Below are 9 crystals of four elements. The band gaps in the table come from PBE calculations run in Quantum ESPRESSO. These runs start from structures that had already been relaxed with PBEsol. The mean atomic mass is not a calculated result. It follows directly from the chemical formula.

| crystal | structure | band gap (eV) | mean atomic mass (u) |
|---|---|---|---|
| ScTaZnRe | F-43m | 0.000 | 119 |
| LiCuB2C2 | P-3m1 | 0.786 | 19 |
| ZrVIrSi2 | I-4m2 | 0.000 | 78 |
| RbY2AgF8 | P2/m | 3.082 | 44 |
| MoGeSnC | Pmm2 | 0.000 | 75 |
| La2YTaO7 | Cmmm | 3.289 | 60 |
| Ca4SbAsSe | P3m1 | 1.169 | 62 |
| Sc2AlInN4 | R-3m | 1.400 | 36 |
| Cd4Hg2SeS5 | P3m1 | 0.245 | 91 |

There is a tendency for the mean atomic mass to be lower where the band gap is larger. La2YTaO7 and LiCuB2C2 go against this: the band gap of La2YTaO7 is larger (3.289 eV against 0.786 eV), yet its mean atomic mass is higher (60 u against 19 u).

With PBE, calculated band gaps usually come out below the measured ones. Not all of these crystals are necessarily possible to make, and calculations like these cannot decide that. Some exist only on paper.